### Crystals of space group Fm-3m compared by band gap and lattice parameter a

This table holds calculated values of band gap and lattice parameter a for 8 crystals of space group Fm-3m. The calculations used PBEsol+U and were run in SIESTA 5.4.2.

| crystal | band gap (eV) | a (Å) |
|---|---|---|
| Cs2KCrF6 | 3.636 | 8.93 |
| Ba2ZrTiO6 | 2.475 | 8.18 |
| Ba2HfTiO6 | 2.665 | 8.16 |
| Ba2TiSnO6 | 2.570 | 8.15 |
| Sr2YFeO6 | 0.859 | 8.02 |
| Sr2LuFeO6 | 0.622 | 7.95 |
| KLaTi2O6 | 2.117 | 7.83 |
| SrCaTi2O6 | 2.259 | 7.80 |

Crystals with a larger lattice parameter a mostly have a larger band gap as well. Sr2YFeO6 and SrCaTi2O6 go against this tendency. Sr2YFeO6 has the larger lattice parameter a (8.02 Å against 7.80 Å), yet its band gap, 0.859 eV, is smaller than that of SrCaTi2O6, 2.259 eV. Among the 3 crystals that contain strontium, the lattice parameter a averages 7.92 Å. Outside this group the average is 8.25 Å.